### Computed density of states near the Fermi level, lattice parameter a, lattice parameter b and density in crystals of space group P2/m that contain chlorine

For 6 crystals of space group P2/m that contain chlorine, the density of states near the Fermi level, lattice parameter a, lattice parameter b and density were calculated with rev-vdW-DF2, using CP2K. The values are collected below.

```
crystal	DOS within 0.2 eV of the Fermi level (states/eV per atom)	a (Å)	b (Å)	density (g/cm³)
NbAlP2Cl2	0.44	6.0574	3.04	3.5
ScTaP2Cl2	0.29	6.0812	3.29	4.7
ScTaSb2Cl2	0.44	6.5877	3.19	6.1
NbAlBi2Cl2	0.69	6.7117	3.23	6.5
NbAlAs2Cl2	0.50	6.1781	3.06	4.5
ScTaBi2Cl2	0.46	6.5427	3.26	7.8
```

As a tendency, the crystals with the higher densities are also those with the larger lattice parameters a, with some exceptions. Compare ScTaP2Cl2 and NbAlAs2Cl2: the density is 4.7 g/cm³ for ScTaP2Cl2 and 4.5 g/cm³ for NbAlAs2Cl2, while the lattice parameter a is 6.0812 Å and 6.1781 Å. So here the higher density goes with the smaller lattice parameter a. The lattice parameter a is largest for NbAlBi2Cl2 (6.7117 Å) and smallest for NbAlP2Cl2 (6.0574 Å).